**Formation energy, band gap and lattice parameter a of crystals of space group I4/m that contain tungsten**

The table covers 7 crystals of space group I4/m that contain tungsten. Each row gives the formation energy, band gap and lattice parameter a as calculated with PBEsol in SIESTA.

| crystal | formation energy (eV/atom) | band gap (eV) | a (Å) |
|---|---|---|---|
| Ni4W | -0.127 | 0.0 | 5.6670 |
| Pt4W | -0.293 | 0.0 | 6.2147 |
| Li4WO4 | -1.995 | 0.0 | 7.5935 |
| Ba2WPbO6 | -2.497 | 2.0 | 6.0307 |
| Ca2ZnWO6 | -2.631 | 2.9 | 5.4417 |
| Sr2ZnWO6 | -2.687 | 3.0 | 5.5653 |
| Ba2CaWO6 | -3.018 | 2.8 | 5.8995 |

There is a tendency for the band gap to be smaller where the formation energy is higher. The trend breaks for Ca2ZnWO6 and Ba2CaWO6. Although Ca2ZnWO6 has the higher formation energy of the two (-2.631 eV/atom and -3.018 eV/atom), its band gap is larger, at 2.9 eV against 2.8 eV.